Density and refractive index of crystals of space group Cm

For 9 crystals of space group Cm, density and refractive index were computed at the PBEsol level with the unnamed plane-wave code, as listed below.

```
crystal,density (g/cm³),long-wavelength refractive index
Al3GaAsP3,3.2,3.03
CuAg2C3S3N3,3.2,2.05
GaBP2,3.9,3.30
GaIn3Te2S4,4.5,2.52
La4C4S3O,4.7,2.49
La2C2SO,4.8,2.34
ScAl2InO6,4.8,2.01
ZrHfGe2O8,5.9,2.03
HfSnO4,7.0,2.01
```

Crystals with a higher density mostly have a lower refractive index. GaIn3Te2S4 and CuAg2C3S3N3 go against this: GaIn3Te2S4 has the higher density (4.5 g/cm³ against 3.2 g/cm³), yet its refractive index is higher, 2.52 against 2.05. The 5 crystals that contain oxygen have a mean density of 5.4 g/cm³, the others one of 3.7 g/cm³.